Point defects in crystals that contain selenium: calculated maximum atomic spin moment and gap between filled and empty levels

For 7 point defects in crystals that contain selenium, we calculated the maximum atomic spin moment and gap between filled and empty levels with PBEsol, using VASP 6.6.1, and the results are collected in the table below.

```
crystal   crystal structure                               defect  max. spin moment of an atom (μB)  gap between filled and empty levels (eV)
WMoSe4                    –  Mo vacancy, sheet, cell of 35 atoms                               0.2                                     0.045
Cd5SeS4                  Cm           Mn-doped, cell of 30 atoms                               4.2                                     0.493
MgSe               wurtzite           Bi-doped, cell of 48 atoms                               0.3                                     0.359
Mn2SeS                 R-3m   S-on-Se antisite, cell of 28 atoms                               4.0                                     0.300
MnSeO4                 Cmcm         Mn vacancy, cell of 35 atoms                               4.3                                     0.000
VCu3Se4               P-43m           Cl-doped, cell of 32 atoms                               0.9                                     0.000
Mg4TeSe3              P-43m           As-doped, cell of 32 atoms                               0.3                                     0.000
```

No clear connection between the gap between filled and empty levels and the maximum atomic spin moment emerges from these values.